Below are 17 point defects in crystals that contain ruthenium. For each, defect formation energy and outward shift of the neighbours were computed with PET-MAD-S 1.6 in UPET.

<table>
<tr><th>crystal</th><th>crystal structure</th><th>defect</th><th>defect formation energy (eV)</th><th>mean outward shift of neighbours (Å)</th></tr>
<tr><td>Ga3Ru</td><td>P4_2/mnm</td><td>Ga vacancy (2-fold site), cell of 31 atoms</td><td>1.295</td><td>0.1</td></tr>
<tr><td>ScRuP</td><td>P-62m</td><td>Sc-on-Ru antisite, cell of 27 atoms</td><td>0.506</td><td>0.1</td></tr>
<tr><td>NbAlRu2</td><td>Heusler</td><td>Nb vacancy, cell of 31 atoms</td><td>4.259</td><td>0.0</td></tr>
<tr><td>TiRu</td><td>CsCl type</td><td>Ti-on-Ru antisite, cell of 32 atoms</td><td>3.646</td><td>0.0</td></tr>
<tr><td>GaRu3</td><td>P6_3/mmc</td><td>Ga-on-Ru antisite, cell of 24 atoms</td><td>−0.503</td><td>0.0</td></tr>
<tr><td>GaRu</td><td>P4/mmm</td><td>Ru-on-Ga antisite, −1.5% biaxial strain in the (001) plane, cell of 32 atoms</td><td>2.375</td><td>0.0</td></tr>
<tr><td>Al4CuRu</td><td>P4/mmm</td><td>Cu-on-Ru antisite, cell of 24 atoms</td><td>1.687</td><td>0.0</td></tr>
<tr><td>IrRu</td><td>P4/mmm</td><td>Ru vacancy, cell of 31 atoms</td><td>1.694</td><td>0.0</td></tr>
<tr><td>AlRhRu</td><td>I4mm</td><td>Rh vacancy, cell of 26 atoms</td><td>1.877</td><td>0.0</td></tr>
<tr><td>LaRuSi</td><td>P4/nmm</td><td>La vacancy, cell of 23 atoms</td><td>2.763</td><td>0.0</td></tr>
<tr><td>Ti2TaAl8Ru</td><td>Amm2</td><td>Al vacancy (next to 6 Al, 2 Ru, 1 Ta and 3 Ti), cell of 35 atoms</td><td>1.906</td><td>0.0</td></tr>
<tr><td>V2RuMo</td><td>Heusler</td><td>Ru vacancy, cell of 31 atoms</td><td>3.728</td><td>0.0</td></tr>
<tr><td>Al2RhRu</td><td>Pm</td><td>Rh vacancy (site 1 of 3), cell of 23 atoms</td><td>2.752</td><td>0.0</td></tr>
<tr><td>Ru4Si3Ge</td><td>R3</td><td>Ru vacancy (next to 1 Ge, 6 Ru and 6 Si), cell of 31 atoms</td><td>1.675</td><td>−0.1</td></tr>
<tr><td>RuO2</td><td>rutile</td><td>O vacancy, cell of 23 atoms</td><td>2.106</td><td>−0.1</td></tr>
<tr><td>BaRu2As2</td><td>I4/mmm</td><td>Ru vacancy, cell of 24 atoms</td><td>1.048</td><td>−0.1</td></tr>
<tr><td>RuSi</td><td>CsCl type</td><td>Ru vacancy, cell of 31 atoms</td><td>1.049</td><td>−0.1</td></tr>
</table>

The highest defect formation energy belongs to the Nb vacancy in NbAlRu2 (4.259 eV), and the lowest defect formation energy to the Ga-on-Ru antisite in GaRu3 (−0.503 eV). Defect formation energy and outward shift of the neighbours show no clear relation in this table. The crystals that contain gallium, 3 of them, have a mean defect formation energy of 1.056 eV. For those that do not, it is 2.193 eV.